Worked example: mean nearest-neighbour distance and bulk modulus of crystals of the Cu3Au type

The table below lists the mean nearest-neighbour distance and bulk modulus of 7 crystals of the Cu3Au type, all calculated with PBEsol in VASP 6.6.1.

```
crystal	mean nearest-neighbour distance (Å)	bulk modulus (GPa)
KAg3	3.0959	45
AgPb3	3.3483	55
NiHg3	2.9494	101
NbCd3	2.9938	113
Al3Pt	2.7586	136
Pd3Sn	2.8102	180
VPd3	2.7131	212
```

Looking down the mean nearest-neighbour distance column, the values run from 2.7131 Å for VPd3 up to 3.3483 Å for AgPb3. As a general tendency, where the mean nearest-neighbour distance is larger, the bulk modulus is lower. Compare AgPb3 with KAg3: AgPb3 has the larger mean nearest-neighbour distance, 3.3483 Å as against 3.0959 Å, and yet its bulk modulus (55 GPa) is higher than that of KAg3 (45 GPa).